## Table of volume per atom and density for crystals of space group Imm2

Calculated here with PET-MAD-S 1.6 in UPET: volume per atom and density of 19 crystals of space group Imm2, one row per crystal. The mean atomic mass follows from the formula alone and is not an output of the runs.

```
crystal	volume per atom (Å³)	mean atomic mass (u)	density (g/cm³)
SiC3	8.029	16	3.3
Si2GeSnO8	9.257	31	5.6
Ti2VCN2	9.441	31	5.5
TiMoN2	9.809	43	7.3
Hf3Si3N8	11.120	52	7.8
ZrTaNbN3	11.300	68	10.0
ZrHf2Nb2N5	11.456	70	10.2
HfTa2NbO8	11.950	63	8.8
TiAl8Co4NiPt2	12.871	59	7.6
BaGe6N8	13.823	46	5.5
PtIr3	14.580	193	22.0
Nb2P2SeS	16.860	60	5.9
Ga2BAs3	19.325	63	5.4
Ga2SbAsP2	24.271	66	4.5
Zn3Be2Te4Se	24.927	80	5.4
SiGe2Sn	25.014	73	4.8
Ga3In2Sb3P2	27.292	87	5.3
In2BSb3	28.259	101	5.9
Cd2HgTe2Se	33.243	127	6.3
```

- Looking down the volume per atom column, the values run from 8.029 Å³ for SiC3 to 33.243 Å³ for Cd2HgTe2Se.
- On the whole, mean atomic mass and volume per atom rise together. Where the mean atomic mass is higher, the volume per atom is mostly larger too.
- An exception is ZrHf2Nb2N5 against Nb2P2SeS. Its mean atomic mass is higher (70 u against 60 u), yet its volume per atom is smaller (11.456 Å³ against 16.860 Å³).
- One more exception: PtIr3 has a higher mean atomic mass than SiGe2Sn (193 u against 73 u), and yet its volume per atom of 14.580 Å³ is smaller than SiGe2Sn's 25.014 Å³.